# Table of ionisation energy and band gap for films that contain sulfur

All 13 films that contain sulfur in the table were calculated in VASP with SCAN, and the ionisation energy and band gap given are the resulting values. The geometries used here come from an earlier relaxation with r2SCAN.

| crystal | crystal structure | film | ionisation energy (eV) | band gap (eV) |
|---|---|---|---|---|
| CsCrS2(11-20) | R-3m | 7.3 Å | 3.247 | 0.874 |
| CuInS2(110) | I-42d | 7.8 Å | 5.238 | 0.941 |
| InAgS2(010) | Pna2_1 | 12.3 Å | 6.050 | 1.398 |
| TlS(101) | I4/mcm | 10.2 Å | 5.139 | 1.443 |
| Cd2HgTeS2(11-20) | P3m1 | 6.4 Å | 5.771 | 1.477 |
| Cd2HgTe2S(010) | Imm2 | 4.5 Å | 5.367 | 1.590 |
| ZrHfS4(100) | I-4m2 | 5.1 Å | 6.535 | 1.610 |
| RbKS3(100) | Cmc2_1 | 14.7 Å | 4.823 | 1.698 |
| CdS(110) | zinc blende | 12.4 Å | 6.276 | 1.857 |
| Cd3SeS2(100) | Imm2 | 8.4 Å | 6.179 | 1.923 |
| ZnS(10-10) | wurtzite | 13.1 Å | 6.237 | 2.747 |
| AgGaS2(110) | I-42d | 4.1 Å | 6.547 | 2.860 |
| Li2SO4(100) | P2_1/c | 8.1 Å | 7.519 | 6.643 |

The ionisation energy is highest for Li2SO4(100) and lowest for CsCrS2(11-20), at 7.519 eV and 3.247 eV respectively. There is a general tendency here: where the ionisation energy is higher, the band gap is usually larger as well. One exception is InAgS2(010) against RbKS3(100): InAgS2(010) has the higher ionisation energy (6.050 eV against 4.823 eV), yet its band gap is smaller, at 1.398 eV compared with 1.698 eV.